### Formation energy, Poisson's ratio and elastic constant C44 in a set of crystals of space group R3m that contain carbon

The 10 crystals of space group R3m that contain carbon in the table below are compared by their formation energy, Poisson's ratio and elastic constant C44, which were computed with MACE 0.3.16 at the MACE-MPA-0 level.

| crystal | formation energy (eV/atom) | Poisson's ratio | C44 (GPa) |
|---|---|---|---|
| ZrHf4C4N | −1.195 | 0.2182 | 197.9 |
| ZrHf4PC4 | −1.052 | 0.2416 | 154.0 |
| HfTa2NbC4 | −0.740 | 0.2459 | 232.8 |
| HfVSiC | −0.501 | 0.3094 | 52.4 |
| Si6SnC | 0.233 | 0.3283 | 30.0 |
| TiV2Si2C5 | −0.104 | 0.3283 | 72.7 |
| TiSiC2 | −0.066 | 0.3334 | 57.4 |
| HfTiWC | −0.277 | 0.3556 | 39.5 |
| TaNbSiC | −0.463 | 0.3647 | 40.5 |
| Nb2Si3C5 | −0.083 | 0.4054 | 10.1 |

Crystals with a higher elastic constant C44 tend to have a lower formation energy, although this is a general tendency and not a strict rule. An example that breaks the trend is TiSiC2, whose elastic constant C44 of 57.4 GPa is higher than the 39.5 GPa of HfTiWC, but whose formation energy of −0.066 eV/atom is higher than the −0.277 eV/atom of HfTiWC.